Computed density and band gap for crystals that contain magnesium

We calculated the density and band gap of 13 crystals that contain magnesium with LDA, using SIESTA, and the results are given below.

| crystal | structure | density (g/cm³) | band gap (eV) |
|---|---|---|---|
| Mg2SnSe2O2 | Cm | 4.16 | 0.00 |
| MgPbSe2 | P-6m2 | 5.07 | 0.00 |
| NaMgF3 | Pnma | 3.23 | 7.03 |
| Mg10GeBi | C2 | 3.36 | 0.00 |
| MgZn3O4 | Cm | 5.16 | 1.55 |
| Mg2CdHg2Te5 | I-4m2 | 5.93 | 0.64 |
| Mg2SiGeAs4 | I-4 | 3.91 | 1.07 |
| MgZn3HgS5 | R3m | 4.63 | 1.07 |
| Mg3In | Cu3Au type | 3.65 | 0.00 |
| Mg2TeS | I-42d | 3.21 | 2.52 |
| MgZnTe2 | P-4m2 | 4.70 | 1.64 |
| MgGaInO4 | R3m | 5.63 | 2.14 |
| MgCd | WC type | 5.67 | 0.00 |

The band gap and the density did not appear to be related in any clear way here. For density, the extremes were Mg2CdHg2Te5 at 5.93 g/cm³ and Mg2TeS at 3.21 g/cm³. LDA usually gives volumes slightly smaller than measured, and so densities slightly too high.